VASP was used with PBE to calculate the outward shift of the neighbours and maximum gap near the Fermi level of the 9 tantalum vacancies tabulated below.

```
crystal    crystal structure                                                               defect  mean outward shift of neighbours (Å)  max. gap near the Fermi level (eV)
TaNbO5                P2_1/m                                         Ta vacancy, cell of 27 atoms                                 0.213                                 1.5
Li2TaSbO6                R-3                                         Ta vacancy, cell of 39 atoms                                 0.208                                 2.6
LaYTa2O8                  P2                           Ta vacancy (site 1 of 2), cell of 23 atoms                                 0.207                                 3.1
ScTaSi2O8              I-4m2                                         Ta vacancy, cell of 47 atoms                                 0.200                                 3.2
TaInO4                  P2/c                                         Ta vacancy, cell of 23 atoms                                 0.195                                 2.9
LiTa2AgO6                 R3                           Ta vacancy (site 2 of 2), cell of 39 atoms                                 0.164                                 2.1
KTaO3                 P4/mmm  Ta vacancy, −1% biaxial strain in the (001) plane, cell of 29 atoms                                 0.097                                 2.6
TaAsO5                P4/nmm                                         Ta vacancy, cell of 27 atoms                                −0.015                                 3.0
TaCu3Se4               P-43m                                         Ta vacancy, cell of 31 atoms                                −0.149                                 1.1
```

There is no discernible trend connecting maximum gap near the Fermi level with outward shift of the neighbours in this set. The values of outward shift of the neighbours span from −0.149 Å (the Ta vacancy in TaCu3Se4) up to 0.213 Å (the Ta vacancy in TaNbO5).